The table lists the distance to the site's neighbours, substitution energy and change in volume per atom of 11 point defects in crystals that contain arsenic. All values were calculated with r2SCAN in the unnamed plane-wave code.

```
crystal      crystal structure                                                                defect  mean distance to neighbours (Å)  substitution energy (eV)  change in volume (%)
NbSiAs                  P4/nmm                                            Bi-doped, cell of 24 atoms                           2.9465                     1.781                  2.66
Zn2Sn2Sb3As                 C2                                            Bi-doped, cell of 32 atoms                           2.8222                     0.326                  0.65
Sn4As3                    R-3m                                            Si-doped, cell of 28 atoms                           2.8094                     0.933                 -1.04
ZrHfSbAs                P6_3mc                                            Ti-doped, cell of 32 atoms                           2.7555                     0.722                 -0.81
In4SbAs2P                 P3m1                                            Sn-doped, cell of 32 atoms                           2.7455                     1.227                  1.72
In2CuAsSe2               I-4m2                                            Sb-doped, cell of 30 atoms                           2.6553                     1.536                  1.40
Ga3InSb2As2               P3m1  Al-doped, +1.6% biaxial strain in the (0001) plane, cell of 32 atoms                           2.6226                    -0.276                 -0.03
CdGeAs2                  I-42d                                            Sn-doped, cell of 32 atoms                           2.6029                    -0.113                  1.50
Ga2In5As5P2                R3m                                            Ge-doped, cell of 42 atoms                           2.5411                     1.643                  0.63
BaCu2As2                I4/mmm                                            Al-doped, cell of 25 atoms                           2.4888                    -0.844                  2.00
Al2Ga4As5N                  Pm                                            Ge-doped, cell of 24 atoms                           2.4267                     1.165                  0.46
```

No clear trend links the change in volume per atom to the substitution energy here. Of all crystals listed, Bi-doped NbSiAs has the largest change in volume per atom (2.66 %). Si-doped Sn4As3 has the smallest change in volume per atom (-1.04 %).